## A survey of density of states near the Fermi level, distance to the site's neighbours and change in volume per atom in point defects in crystals that contain hafnium

Here we compare 9 point defects in crystals that contain hafnium in terms of their density of states near the Fermi level, distance to the site's neighbours and change in volume per atom. The values were computed with r2SCAN+D3(BJ), using the unnamed plane-wave code.

\begin{tabular}{lrrrrr}
\hline
crystal & crystal structure & defect & DOS within 0.4 eV of the Fermi level (states/eV per atom) & mean distance to neighbours (Å) & change in volume (\%) \\
\hline
HfTi4N5 & R-3m & C-doped, cell of 40 atoms & 0.374 & 2.158 & 0.36 \\
HfTaNbC3 & I4mm & Sn-doped, cell of 30 atoms & 0.271 & 2.286 & 1.16 \\
HfTiN2 & C2 & 11.1\% Bi & 0.398 & 2.330 & 2.46 \\
HfTa2C3 & I4/mmm & P-doped, cell of 30 atoms & 0.292 & 2.405 & 2.93 \\
Hf3Te2S4 & P3m1 & Nb-doped, cell of 36 atoms & 0.267 & 2.530 & -1.22 \\
Hf3WSe8 & Pmm2 & Br-doped, cell of 24 atoms & 0.465 & 2.782 & -0.22 \\
Hf2TeSeS2 & P3m1 & I-doped, cell of 24 atoms & 0.292 & 2.933 & -0.35 \\
Hf3Te4S2 & P3m1 & I-doped, cell of 36 atoms & 0.251 & 2.941 & -0.28 \\
Hf3Te2 & I4/mmm & 16.7\% Ti & 0.573 & 3.049 & -2.07 \\
\hline
\end{tabular}

There is a general tendency for the distance to the site's neighbours to be smaller where the change in volume per atom is larger. Compare P-doped HfTa2C3 with C-doped HfTi4N5. Although P-doped HfTa2C3 has the larger change in volume per atom (2.93 % versus 0.36 %), its distance to the site's neighbours of 2.405 Å is larger than that of C-doped HfTi4N5, which is 2.158 Å. Averaged over the 4 crystals that contain tellurium, the change in volume per atom is -0.98 %, compared with 1.34 % for the remaining ones.